Crystals of space group Pm compared by minimum direct gaps

The rows hold 13 crystals of space group Pm. Their minimum direct gaps are calculated values, obtained with PBEsol in Quantum ESPRESSO. Unlike the other values, mean atomic mass is taken directly from the formula.

| crystal | minimum direct gap (eV) | mean atomic mass (u) |
|---|---|---|
| ZrHfSi2O8 | 4.4 | 38 |
| HfGe3O8 | 3.4 | 44 |
| BaSnC2S2N2Cl2 | 2.7 | 44 |
| Ta3Al3N8 | 2.4 | 53 |
| Ta2NbSbO10 | 2.3 | 53 |
| MgZn2CdS4 | 1.8 | 49 |
| Zn3CdS4 | 1.7 | 55 |
| B4PN3 | 1.5 | 15 |
| In4TeSeS2 | 1.1 | 91 |
| MgZn2CdSe4 | 1.1 | 73 |
| MgZn2CdTe4 | 1.0 | 97 |
| Al2GaInAs3P | 1.0 | 62 |
| Mg3CdHg4O8 | 0.2 | 70 |

Where the minimum direct gap is larger, the mean atomic mass is mostly lower. One exception is Ta3Al3N8. Its minimum direct gap is larger than that of B4PN3, 2.4 eV against 1.5 eV. Yet its mean atomic mass is higher, 53 u against 15 u. These calculations do not show whether all of these crystals can be made. Some exist only on paper.